## Table of Poisson's ratio, bulk modulus and longitudinal speed of sound for crystals that contain molybdenum

For 9 crystals that contain molybdenum we computed the Poisson's ratio, bulk modulus and longitudinal speed of sound at the PET-OMat-S level in UPET. The results are given in the following table.

| crystal | Poisson's ratio | bulk modulus (GPa) | longitudinal speed of sound (km/s) |
|---|---|---|---|
| TaW4Mo3 (Pm) | 0.342 | 258.05 | 5.01 |
| NbMo2Si6 (C222) | 0.213 | 193.54 | 7.92 |
| Ag2Mo (Immm) | 0.379 | 136.68 | 4.24 |
| CuIrMo2 (Pmm2) | 0.334 | 239.79 | 5.29 |
| ReMo2 (Fmmm) | 0.327 | 276.53 | 5.59 |
| Rb4MoSe4 (P-43m) | 0.280 | 13.37 | 2.49 |
| ReMoO6 (P4/mmm) | 0.234 | 212.71 | 8.33 |
| TaNbNiMo3 (Cmm2) | 0.356 | 214.38 | 5.29 |
| CrMoAs4 (P2/m) | 0.277 | 115.11 | 5.38 |

On the whole, the longitudinal speed of sound goes down as the Poisson's ratio goes up: where the Poisson's ratio is higher, the longitudinal speed of sound is mostly lower. One exception is TaNbNiMo3 compared with Rb4MoSe4: TaNbNiMo3 has the higher Poisson's ratio of the two (0.356 against 0.280), yet its longitudinal speed of sound is higher (5.29 km/s against 2.49 km/s). For the Poisson's ratio, the range runs from 0.213 for NbMo2Si6 up to 0.379 for Ag2Mo. Rb4MoSe4 and CrMoAs4 have nearly the same Poisson's ratio (0.280 and 0.277), but clearly different longitudinal speeds of sound: 2.49 km/s for Rb4MoSe4 and 5.38 km/s for CrMoAs4.